To get a feel for how such data can be read, we start from a table of 12 single layers. Their effective electron mass and ionisation energy were calculated with PBEsol in GPAW 26.7.0. The structures used here were not relaxed with the same method but had been relaxed beforehand with PBE.

```
crystal      electron mass (mₑ)  ionisation energy (eV)
CuAuCl2O4                   1.6                    6.53
HfO2                        1.5                    8.11
Pb4S3O                      1.3                    3.96
Pb2SO                       0.7                    4.26
MoSe2                       0.5                    5.39
ZrTiSnS6                    0.5                    6.46
PbO                         0.5                    4.62
Hf2SnSeS5                   0.5                    6.29
WSe2                        0.4                    5.09
Ge6Sn2Se5S3                 0.2                    4.82
Sb2Te2Se                    0.1                    4.94
BiSbTe3                     0.1                    5.27
```

Knowing the ionisation energy of a crystal in this table does not tell us much about its effective electron mass, since the two show no clear relation here. Two crystals can be alike in one property and quite different in another. CuAuCl2O4 and ZrTiSnS6 have nearly the same ionisation energy, 6.53 eV and 6.46 eV, but their effective electron mass differs clearly, at 1.6 mₑ and 0.5 mₑ.

Reading down the column, we find that the ionisation energy is highest for HfO2, at 8.11 eV, and lowest for Pb4S3O, at 3.96 eV. Among the crystals listed, 3 contain lead. Their ionisation energy averages 4.28 eV, compared with 5.88 eV for the others.